### Point defects in crystals that contain tungsten, computed maximum shift of a host atom, defect formation energy, outward shift of the neighbours and density of states near the Fermi level

This entry records calculated maximum shift of a host atom, defect formation energy, outward shift of the neighbours and density of states near the Fermi level for 11 point defects in crystals that contain tungsten. All values were obtained with PBEsol as implemented in VASP 6.6.1.

```
crystal    crystal structure                                                           defect  max. shift of a host atom (Å)  defect formation energy (eV)  mean outward shift of neighbours (Å)  DOS within 0.4 eV of the Fermi level (states/eV per atom)
NbW4                  I4/mmm        Nb-on-W antisite (next to 4 Nb and 4 W), cell of 25 atoms                          0.012                         0.205                                 0.011                                                      0.429
TaWO4                   Cmmm                                      W vacancy, cell of 23 atoms                          0.241                         0.689                                 0.152                                                      0.271
Ta2W2MoN5               P3m1                       Ta vacancy (site 1 of 2), cell of 39 atoms                          0.100                         0.847                                 0.054                                                      0.409
WMo3N4                 P-6m2                       Mo vacancy (site 1 of 2), cell of 31 atoms                          0.168                         1.291                                 0.025                                                      0.381
Ta3WN4                 P-6m2                       Ta vacancy (site 1 of 2), cell of 31 atoms                          0.100                         1.844                                 0.059                                                      0.231
Al4NiCuW2             P4/mmm                                     Ni vacancy, cell of 31 atoms                          0.008                         1.886                                 0.000                                                      0.749
Mn3W3C                 Fd-3m                      Mn vacancy (12-fold site), cell of 27 atoms                          0.088                         2.530                                -0.023                                                      0.961
NbWMoSi6                Fmm2  Si vacancy (next to 3 Mo, 1 Nb, 5 Si and 1 W), cell of 26 atoms                          0.116                         3.259                                 0.003                                                      0.383
TiTaWN3                 P3m1               N vacancy (next to 3 Ti and 3 W), cell of 23 atoms                          0.053                         3.986                                 0.018                                                      0.430
WMoSi4                  C2/m                               Si-on-W antisite, cell of 36 atoms                          0.046                         4.803                                 0.028                                                      0.253
IrWO5                   Amm2                               Ir-on-W antisite, cell of 28 atoms                          0.505                         5.291                                 0.028                                                      0.305
```

The highest density of states near the Fermi level in the table belongs to the Mn vacancy in Mn3W3C, at 0.961 states/eV per atom. The lowest belongs to the Ta vacancy in Ta3WN4, at 0.231 states/eV per atom. In most cases, a crystal with a larger outward shift of the neighbours has a lower density of states near the Fermi level. The Ta vacancy in Ta2W2MoN5 and the Mo vacancy in WMo3N4 run against this tendency. The Ta vacancy in Ta2W2MoN5 has the larger outward shift of the neighbours of the two (0.054 Å against 0.025 Å), yet its density of states near the Fermi level is higher (0.409 states/eV per atom against 0.381 states/eV per atom). The defect energies are for neutral defects, with atoms exchanged against the pure elements.